This report covers 6 crystals of two elements. Their effective electron mass, effective hole mass and minimum direct gap were obtained from TASK calculations carried out with GPAW 26.7.0. Before these calculations, the structures had already been relaxed with r2SCAN+D3(BJ). The mean atomic mass is not a calculated property here. It is taken straight from the composition given by the formula.

```
crystal,electron mass (mₑ),hole mass (mₑ),mean atomic mass (u),minimum direct gap (eV)
HgTe (P3_221),0.296,0.67,164.09,1.277
GaSe (C2/m),0.314,0.34,74.35,2.614
SnSe2 (CdI2 type),0.371,0.94,92.22,1.906
HgS (P3_221),0.463,1.27,116.33,2.266
SeI2 (rutile),0.704,1.43,110.92,1.461
TeI2 (rutile),1.015,0.96,127.13,1.375
```

If you compare two crystals from the table, the one with the larger effective hole mass usually also has the larger effective electron mass. The tendency does not hold for HgTe and GaSe. The effective hole mass of HgTe is larger, 0.67 mₑ compared with 0.34 mₑ, but its effective electron mass, 0.296 mₑ, is smaller than that of GaSe, 0.314 mₑ. Sorted from the largest effective hole mass to the smallest effective hole mass, the list starts with SeI2 at 1.43 mₑ and ends with GaSe at 0.34 mₑ.